Computed mean nearest-neighbour distances, crystals of four elements

For 10 crystals of four elements, the mean nearest-neighbour distances below were calculated with PBE in VASP 6.6.1. The mean atomic mass is not a calculated result. It follows from the formula. Calculations of this kind do not show whether all of these crystals can be made, and some exist only on paper.

| crystal | structure | mean atomic mass (u) | mean nearest-neighbour distance (Å) |
|---|---|---|---|
| Be2CdHgTe4 | P3m1 | 105.2 | 2.5614 |
| GaCuAg5Sn | Pmm2 | 98.9 | 2.8411 |
| LiLaPbP2 | Pmmm | 83.0 | 2.7035 |
| K2TaNbSe6 | Pmm2 | 82.6 | 2.6585 |
| Ti4AlCuSe8 | F-43m | 65.3 | 2.4268 |
| Lu2TaNbO8 | C2 | 62.6 | 1.9598 |
| NaCuTe2H2 | Pccm | 57.3 | 2.0166 |
| Sr2RuSnO6 | P4/mbm | 49.1 | 2.1447 |
| Li2NbBiO6 | R32 | 41.2 | 1.9762 |
| Mg3SiSn2N6 | P31m | 35.2 | 1.9178 |

Crystals with a higher mean atomic mass mostly have a larger mean nearest-neighbour distance. Compare Be2CdHgTe4 and LiLaPbP2: Be2CdHgTe4 has the higher mean atomic mass (105.2 u, 83.0 u), but the smaller mean nearest-neighbour distance (2.5614 Å, 2.7035 Å). Of these, GaCuAg5Sn has the largest mean nearest-neighbour distance (2.8411 Å) and Mg3SiSn2N6 the smallest mean nearest-neighbour distance (1.9178 Å).